Crystals of space group P6_3/mmc: maximum atomic spin moments

The maximum atomic spin moments shown here for 8 crystals of space group P6_3/mmc are calculated values. FLEUR MaX-R8.1 was used, with PW91 as the method. Prior to these calculations, the structures were relaxed with PBE. Mean atomic masses are taken from the formulas and are not results of the calculations.

```
crystal	max. spin moment of an atom (μB)	mean atomic mass (u)
NbMn2	0.00	67.6
Co3W	0.34	90.2
NiAgO2	0.73	49.6
NbCo2	0.78	70.3
Ti2Ag	0.78	67.9
InCoNi	0.81	77.5
NbFe2	1.34	68.2
RbNiCl3	1.48	50.1
```

No clear relation between maximum atomic spin moment and mean atomic mass is seen in this table. Of all crystals in the table, NbMn2 has the smallest maximum atomic spin moment (0.00 μB) and RbNiCl3 the largest (1.48 μB).